Using PBEsol as implemented in VASP 6.6.1, we computed the mean nearest-neighbour distance and work function of 8 single layers that contain tellurium. The table below summarizes these values.

| crystal | mean nearest-neighbour distance (Å) | work function (eV) |
|---|---|---|
| NiBi2Te4 | 2.8621 | 4.363 |
| WSnTe4 | 2.7668 | 4.763 |
| ZrMoTe4 | 2.7719 | 4.794 |
| GaSbTe3 | 2.8738 | 4.951 |
| Ge2P2Te | 2.4173 | 4.960 |
| ZrHfTeSe3 | 2.6873 | 5.039 |
| Ge2TeN2 | 2.1108 | 5.199 |
| ZrHfTi2TeSe7 | 2.5864 | 5.229 |

The mean nearest-neighbour distance and the work function largely run against each other, so a larger mean nearest-neighbour distance mostly comes with a smaller work function. Compare GaSbTe3 with WSnTe4. The mean nearest-neighbour distance is larger for GaSbTe3 (2.8738 Å against 2.7668 Å), but the work function of GaSbTe3 is larger (4.951 eV against 4.763 eV). The mean nearest-neighbour distance ranges from 2.1108 Å for Ge2TeN2 up to 2.8738 Å for GaSbTe3.